**The ionisation energy, band gap and electron affinity of selected films with (10-10) faces, as calculated**

Each row of the table corresponds to one of 11 films with (10-10) faces and gives its ionisation energy, band gap and electron affinity. The values were calculated with PBEsol using SIESTA 5.4.2. The calculations start from crystal structures that had previously been relaxed with PBE.

| crystal | crystal structure | film | ionisation energy (eV) | band gap (eV) | electron affinity (eV) |
|---|---|---|---|---|---|
| Rb2SnF6(10-10) | P-3m1 | 5.4 Å | 6.829 | 5.094 | 1.73 |
| ScAl3O6(10-10) | P-3m1 | 5.4 Å | 6.552 | 3.025 | 3.53 |
| BN(10-10) | wurtzite | 11.1 Å | 6.473 | 3.748 | 2.73 |
| CdTe(10-10) | P3_221 | 9.3 Å | 5.014 | 0.628 | 4.39 |
| SiC(10-10) | P6_3mc | 10.7 Å, H-capped | 4.988 | 2.465 | 2.52 |
| SiGe(10-10) | R-3m | 5.7 Å, H-capped | 4.909 | 1.583 | 3.33 |
| Sn2PbS3(10-10) | P-3m1 | 14.5 Å | 4.745 | 0.689 | 4.06 |
| ScAlN2(10-10) | R-3m | 3.5 Å | 4.210 | 1.558 | 2.65 |
| Sc2AlN3(10-10) | – | 8 Å, Sc at the surface | 3.715 | 0.717 | 3.00 |
| Lu2Sc4Al3N9(10-10) | – | 8 Å, Lu at the surface | 3.309 | 0.523 | 2.79 |
| NbGaC2(10-10) | P6_3mc | 8.9 Å | 3.104 | 0.148 | 2.96 |

The band gaps and ionisation energies in the table broadly rise together, so that a crystal with a larger band gap usually also has a higher ionisation energy. One departure from this trend is ScAlN2(10-10): its band gap of 1.558 eV is larger than that of CdTe(10-10) (0.628 eV), yet its ionisation energy, 4.210 eV, is lower than the 5.014 eV of CdTe(10-10).